### Computed values of maximum gap near the Fermi level, change in volume per atom and distance to the site's neighbours in point defects in crystals that contain tellurium

Below are maximum gap near the Fermi level, change in volume per atom and distance to the site's neighbours for 11 point defects in crystals that contain tellurium. Every value is a calculated result. The calculations used r2SCAN and were run in the unnamed code.

```
crystal,crystal structure,defect,max. gap near the Fermi level (eV),change in volume (%),mean distance to neighbours (Å)
ZnAg2SiTe4,I-4,"Bi-doped, cell of 40 atoms",0.785,2.4,2.95
InCuTe2,I-42d,"Br-doped, cell of 32 atoms",0.234,0.8,2.84
NbAu3Te4,P-43m,"Bi-doped, cell of 32 atoms",1.002,0.1,2.79
VAg3Te4,P-43m,6.25% Bi,0.420,0.1,2.76
Mg2Cd2Te3Se,C2,"Al-doped, cell of 32 atoms",1.890,-0.1,2.69
MgZn4Te2Se3,Cm,6.67% As,1.763,-0.1,2.40
MnCd3Te4,Pmm2,"Sb-doped, cell of 32 atoms",0.984,-0.3,2.77
Ag2HgSiTe2Se2,C2,"Li-doped, cell of 32 atoms",0.469,-0.9,2.69
AlAgTe2,I-42d,"Ge-doped, cell of 32 atoms",1.153,-1.9,2.51
ZnBeTe2,I-42d,"B-doped, cell of 32 atoms",1.255,-1.9,2.45
Mg2AlAgTe4,I-42m,"S-doped, cell of 40 atoms",2.268,-1.9,2.49
```

In this table, a larger change in volume per atom tends to go with a larger distance to the site's neighbours. The tendency has exceptions. MgZn4Te2Se3 with 6.67% As and Ge-doped AlAgTe2 are an example of an exception. Although the change in volume per atom of MgZn4Te2Se3 with 6.67% As is larger, at −0.1 % against −1.9 %, its distance to the site's neighbours is smaller, at 2.40 Å against 2.51 Å. The distance to the site's neighbours is largest for Bi-doped ZnAg2SiTe4 (2.95 Å) and smallest for MgZn4Te2Se3 with 6.67% As (2.40 Å).